We calculated the minimum direct gaps of 11 crystals that contain germanium with optB88-vdW. The runs were done in CP2K 2026.2. The table below collects the results. We used structures relaxed previously with PBEsol. The calculations do not produce the mean atomic mass. We obtain it from the formula of each crystal.

| crystal | mean atomic mass (u) | minimum direct gap (eV) |
|---|---|---|
| SiGeN2O (P2_1) | 28.9 | 3.8 |
| Si3Ge3N8 (P3) | 29.6 | 3.5 |
| ZrHfTiGeO8 (I-4) | 43.2 | 3.4 |
| Si5GeC6 (P3m1) | 23.8 | 3.3 |
| Si4GeC5 (P3m1) | 24.5 | 3.1 |
| GeSiC2 (R3m) | 31.2 | 2.9 |
| SiGe (zinc blende) | 50.4 | 1.5 |
| Si2Ge (C2/m) | 42.9 | 1.2 |
| SiGe (C2/m) | 50.4 | 0.9 |
| ZnCu2GeS4 (I-42m) | 49.2 | 0.4 |
| Ru2SiGe (P2_1) | 75.7 | 0.3 |

A higher mean atomic mass usually goes with a smaller minimum direct gap in this set. SiGeN2O and Si5GeC6 form an exception. SiGeN2O leads in mean atomic mass, with 28.9 u against 23.8 u. Its minimum direct gap is larger nonetheless, with 3.8 eV against 3.3 eV. Si3Ge3N8 and Si4GeC5 form one more exception. The higher mean atomic mass belongs to Si3Ge3N8 (29.6 u, compared with 24.5 u for Si4GeC5). The minimum direct gap of Si3Ge3N8, at 3.5 eV, is larger than the 3.1 eV found for Si4GeC5. A similar mean atomic mass does not imply a similar minimum direct gap here. ZrHfTiGeO8 and Si2Ge have mean atomic masses of 43.2 u and 42.9 u but minimum direct gaps of 3.4 eV and 1.2 eV. The minimum direct gap reaches its maximum of 3.8 eV for SiGeN2O. Its minimum, 0.3 eV, belongs to Ru2SiGe. For the 3 crystals that contain carbon, the minimum direct gap averages 3.1 eV. For the others, it averages 1.9 eV.